Listed below are 7 films with (11-20) faces together with their minimum direct gap, electron affinity and ionisation energy. These quantities were computed with revPBE, and the calculations were run in PySCF. The atomic positions and cell shapes were taken from earlier relaxations carried out with PBE.

```
crystal            crystal structure    film  minimum direct gap (eV)  electron affinity (eV)  ionisation energy (eV)
GaInAsN(11-20)                  P3m1   3.8 Å                     1.81                   3.495                     5.2
Cd3SeS2(11-20)                  P3m1   4.3 Å                     2.23                   3.593                     5.8
HgZnTe2(11-20)                   R3m   9.1 Å                     1.26                   3.808                     5.1
AlInAsP(11-20)                  P3m1  10.3 Å                     1.43                   3.807                     5.1
Al2GaSb2As(11-20)               P3m1   4.3 Å                     1.60                   3.484                     5.1
B2PN(11-20)                      R3m   8.7 Å                     1.08                   4.482                     4.8
B2SbP(11-20)                    P3m1   6.9 Å                     0.95                   4.123                     4.7
```

Of all the entries, Cd3SeS2(11-20) shows the largest minimum direct gap (2.23 eV), while B2SbP(11-20) shows the smallest minimum direct gap (0.95 eV). In general, the ionisation energy tends to be higher where the minimum direct gap is larger.